Mean nearest-neighbour distance, density and formation energy of crystals of four elements

The following 11 crystals of four elements were calculated with optB88-vdW in SIESTA, and the table reports their mean nearest-neighbour distance, density and formation energy. The mean atomic mass requires no calculation beyond the chemical formula of each crystal.

| crystal | structure | mean nearest-neighbour distance (Å) | mean atomic mass (u) | density (g/cm³) | formation energy (eV/atom) |
|---|---|---|---|---|---|
| LiMgAuSn | F-43m | 2.91 | 86.73 | 7.6 | -0.40 |
| Zn2CdCuO4 | Pm | 2.00 | 46.34 | 6.0 | -1.36 |
| InB5SbN5 | P3m1 | 1.66 | 30.06 | 5.3 | -0.39 |
| CdGe2SnO5 | P3m1 | 2.15 | 50.71 | 5.7 | -1.14 |
| ZnHg6Te6Se | R3m | 2.81 | 150.96 | 7.2 | -0.21 |
| GaAsTeSe2 | Cm | 2.69 | 86.04 | 5.5 | -0.24 |
| Ga2Tl2Se3S | P3m1 | 2.62 | 102.15 | 6.0 | -0.37 |
| NaLaTa2O6 | Fm-3m | 2.18 | 61.98 | 7.9 | -3.19 |
| AlIn5As4N2 | Pmm2 | 2.34 | 77.40 | 5.5 | -0.20 |
| In2NiSnO6 | P-6m2 | 2.04 | 50.30 | 6.4 | -1.45 |
| Sr2TiSnO6 | I4/m | 2.11 | 43.78 | 5.6 | -3.05 |

The largest mean nearest-neighbour distance in the table belongs to LiMgAuSn (2.91 Å), and the smallest to InB5SbN5 (1.66 Å). A higher mean atomic mass usually goes with a larger mean nearest-neighbour distance in this table. Zn2CdCuO4 and Sr2TiSnO6 run counter to this tendency. Zn2CdCuO4 has the higher mean atomic mass of the two, 46.34 u against 43.78 u, but a smaller mean nearest-neighbour distance, 2.00 Å against 2.11 Å.